## Crystals of three elements and their calculated elastic constant C44, Young's modulus and elastic constant C33

The elastic constant C44, Young's modulus and elastic constant C33 of 8 crystals of three elements, calculated at the PBE level with VASP, are listed in the table.

```
crystal             C44 (GPa)  Young's modulus (GPa)  C33 (GPa)
NiCu2O3 (P4_2/mmc)      14.41                   83.5        352
CsNaF2 (R-3m)           15.35                   30.2         52
Al3SbAs2 (I-4m2)        44.30                   88.3         92
GaIn2P3 (I-4m2)         46.56                   91.2         99
ScGaN2 (P3m1)           52.60                  154.8        197
Si2Ge3Sn (I-4m2)        53.25                  108.3        108
Al3GaO6 (R3)           110.92                  321.6        412
Sc3AlN4 (R-3m)         135.83                  351.8        451
```

The highest Young's modulus is found for Sc3AlN4 (351.8 GPa), the lowest for CsNaF2 (30.2 GPa). A higher Young's modulus is generally accompanied by a higher elastic constant C44, although the trend is not strict. An exception is provided by NiCu2O3 and CsNaF2: NiCu2O3 has the higher Young's modulus (83.5 GPa against 30.2 GPa), yet its elastic constant C44 is lower (14.41 GPa against 15.35 GPa). The 3 crystals that contain aluminium show a mean Young's modulus of 253.9 GPa, compared with 93.6 GPa for the remaining ones.